Films with (11-20) faces: minimum direct gap and ionisation energy

What follows are the calculated minimum direct gap and ionisation energy of 16 films with (11-20) faces. The method was HSE06@PBE, and the program was GPAW. The crystal structures were relaxed beforehand with PBE.

| crystal | crystal structure | film | minimum direct gap (eV) | ionisation energy (eV) |
|---|---|---|---|---|
| GaAs(11-20) | wurtzite | 10.1 Å | 1.7 | 5.5 |
| Al2GaSb2As(11-20) | P3m1 | 8.6 Å | 1.7 | 5.2 |
| InAlN2(11-20) | R3m | 8.3 Å | 1.8 | 5.9 |
| Al2GaSb3(11-20) | P3m1 | 4.4 Å | 1.9 | 5.3 |
| Cd2TeSe(11-20) | R3m | 9.1 Å | 1.9 | 6.0 |
| CdTe(11-20) | wurtzite | 9.4 Å | 2.2 | 5.9 |
| Cs2PdC2(11-20) | P-3m1 | 11.5 Å | 2.4 | 3.1 |
| AlIn2AsP2(11-20) | P3m1 | 4.2 Å | 2.7 | 5.9 |
| CsRbH2(11-20) | R-3m | 4.4 Å | 3.2 | 3.9 |
| Zn2TeSe(11-20) | P3m1 | 4.2 Å | 3.5 | 6.4 |
| ZnS(11-20) | wurtzite | 5.8 Å | 3.8 | 7.1 |
| YBiO3(11-20) | P3m1 | 3.8 Å | 4.9 | 6.5 |
| MgZrO3(11-20) | R3c | 8.0 Å | 5.3 | 7.8 |
| NaInF4(11-20) | R-3m | 7.8 Å | 6.5 | 9.9 |
| BaCaF4(11-20) | R-3m | 8.4 Å | 7.5 | 8.3 |
| CsSbF6(11-20) | R-3 | 4.1 Å | 7.7 | 11.2 |

At the top of the ionisation energy scale sits CsSbF6(11-20), with 11.2 eV. At the bottom sits Cs2PdC2(11-20), with 3.1 eV. In most cases, the crystals with the higher ionisation energy also show the larger minimum direct gap. InAlN2(11-20) and CsRbH2(11-20) break the pattern. The ionisation energy of InAlN2(11-20), 5.9 eV, is higher than the 3.9 eV of CsRbH2(11-20). Even so, its minimum direct gap is smaller: 1.8 eV against 3.2 eV. Split the table in two. The 3 crystals that contain fluorine average 9.8 eV in ionisation energy, and the remaining ones average 5.7 eV.